### Table of ionisation energy, minimum direct gap and electron affinity for films with (11-20) faces

The following 18 films with (11-20) faces were calculated with HSE06@PBE, using GPAW. For each crystal the table shows the ionisation energy, minimum direct gap and electron affinity. We took the structures as relaxed with PBE and did not relax them again.

```
crystal         crystal structure             film  ionisation energy (eV)  minimum direct gap (eV)  electron affinity (eV)
BP(11-20)                wurtzite            4.8 Å                   6.190                      1.6                    5.21
Al2CS(11-20)                  R3m            8.7 Å                   5.133                      1.6                    3.73
Li3P(11-20)              P6_3/mmc           10.6 Å                   4.630                      1.6                    3.01
GeSnSe2(11-20)                R3m            4.1 Å                   5.273                      2.0                    3.65
AlGaSbP(11-20)                R3m            4.1 Å                   5.731                      2.3                    3.42
Cd5SeS4(11-20)                R3m            8.5 Å                   6.576                      2.4                    4.19
ZnCdSeS(11-20)                R3m            6.1 Å                   6.467                      2.7                    3.81
AlAgO2(11-20)                R-3m            8.7 Å                   6.341                      2.7                    3.67
Si3Ge(11-20)                  R3m  3.9 Å, H-capped                   5.495                      2.8                    2.66
MgCdSe2(11-20)               P3m1            6.5 Å                   6.569                      3.0                    3.59
RbLuSe2(11-20)               R-3m            8.3 Å                   5.053                      3.0                    2.03
ZnTe(11-20)              wurtzite            4.4 Å                   6.165                      3.5                    2.70
LiO(11-20)               P6_3/mmc            4.7 Å                   5.826                      4.1                    1.69
BaHgO2(11-20)                R-3m            4.2 Å                   5.848                      4.3                    1.68
MgBeO2(11-20)                P3m1            6.1 Å                   6.973                      5.1                    1.86
MgSiO3(11-20)                 R3c            9.8 Å                   7.815                      5.2                    2.57
Ca2ClF3(11-20)                R3m            7.8 Å                   7.745                      6.5                    1.24
NaInF4(11-20)                R-3m            3.9 Å                  10.239                      7.1                    3.32
```

- Of all the crystals listed, BP(11-20) has the largest electron affinity, at 5.21 eV. The smallest value belongs to Ca2ClF3(11-20), at 1.24 eV.
- The electron affinity and the minimum direct gap tend to move in opposite directions here: a larger electron affinity usually comes with a smaller minimum direct gap.
- The trend does not hold for ZnCdSeS(11-20) and Li3P(11-20). The electron affinity is 3.81 eV for ZnCdSeS(11-20) and 3.01 eV for Li3P(11-20), while the minimum direct gap is 2.7 eV and 1.6 eV respectively, so the minimum direct gap of ZnCdSeS(11-20) is larger.
- The 3 crystals that contain sulfur have a mean electron affinity of 3.91 eV, compared with 2.82 eV for the others.